# A look at crystals that contain thallium through their elastic constant C33 and Young's modulus

Using SevenNet and the SevenNet-0 method, we computed the elastic constant C33 and Young's modulus for 11 crystals that contain thallium, and the table gathers them in one place. Unlike the other columns, the mean atomic mass requires no calculation of the crystal. The formula alone fixes it.

```
crystal    structure  C33 (GPa)  mean atomic mass (u)  Young's modulus (GPa)
In3TlSb4        P3m1       60.0                   129                  30.37
Tl2BrF        P4/mmm       44.3                   127                  17.56
In3TlAs4        P3m1       65.7                   106                  39.03
Tl2AgAuO4      P-6m2      210.8                    97                  45.72
InTlS2      P6_3/mmc       72.8                    96                  44.13
CsTlPb2F6         R3       30.7                    87                  25.86
In3TlP4         P3m1       80.1                    84                  63.74
YTlAgAuO4      P-6m2      214.5                    83                  54.80
TlBiF4       P-42_1m       53.3                    82                  22.08
In3TlN4         P3m1      172.8                    76                 111.54
LiTl2FeF6      P-3m1       70.8                    59                  14.78
```

Crystals with a higher elastic constant C33 tend to have a higher Young's modulus as well. The tendency does not hold everywhere. Compared with CsTlPb2F6, LiTl2FeF6 has a higher elastic constant C33 (70.8 GPa against 30.7 GPa) but a lower Young's modulus (14.78 GPa against 25.86 GPa). If we separate the 4 crystals that contain fluorine from the rest, the mean elastic constant C33 comes to 49.8 GPa for that group and 125.2 GPa for the others.